Below are the volumes per atom of 15 crystals that contain selenium. We calculated them with r2SCAN+rVV10, using the unnamed code. Unlike the other values, the mean atomic mass is simply worked out from the formula.

| crystal | structure | mean atomic mass (u) | volume per atom (Å³) |
|---|---|---|---|
| Ta2Se | P4/nmm | 146.96 | 18.89 |
| MgSe | rock salt | 51.64 | 20.29 |
| VSe2 | CdI2 type | 69.63 | 20.52 |
| WSe2 | 2H-MoS2 type | 113.93 | 20.67 |
| PtSe2 | P6_3/mmc | 117.67 | 21.01 |
| MgSe2 | Pa-3 | 60.75 | 22.29 |
| GaSe | P6_3/mmc | 74.35 | 24.58 |
| SbAsSe4 | P4/mmm | 85.43 | 24.85 |
| SnSe | rock salt | 98.84 | 26.79 |
| PbSe | Cmcm | 143.09 | 28.41 |
| CdSe | zinc blende | 95.69 | 28.42 |
| Bi2Se3 | tetradymite | 130.97 | 29.02 |
| InSe | R3m | 96.90 | 29.44 |
| InSe | P-6m2 | 96.90 | 29.45 |
| MgPb2Se3 | Cmmm | 112.60 | 31.76 |

Knowing the mean atomic mass of a crystal here does not help to guess its volume per atom.